### Results for crystals that contain fluorine: band gaps

We calculated the band gaps of 7 crystals that contain fluorine with HSE06@PBE, using GPAW, and collected the results in this table. Before these calculations, all structures had been relaxed with PBEsol. Unlike the other columns, the mean atomic mass is simply worked out from each formula.

```
crystal    structure  band gap (eV)  mean atomic mass (u)
Na2LiF3         Immm            9.0                 18.32
Na3InF6        Fm-3m            6.9                 29.78
SrCa2F6        P-3m1            9.3                 31.31
KAgF4         I4/mcm            3.9                 37.16
LaSF          P4/nmm            2.5                 63.32
Ag5Cl4F       I4/mmm            1.7                 70.01
Cs2SnPbF6     P4/mmm            2.8                 70.57
```

The band gap ranges from 1.7 eV for Ag5Cl4F up to 9.3 eV for SrCa2F6. There is a general tendency here: the mean atomic mass is mostly lower where the band gap is larger. SrCa2F6 doesn't follow this tendency: its band gap is larger than that of Na2LiF3 (9.3 eV against 9.0 eV), yet its mean atomic mass is higher (31.31 u against 18.32 u).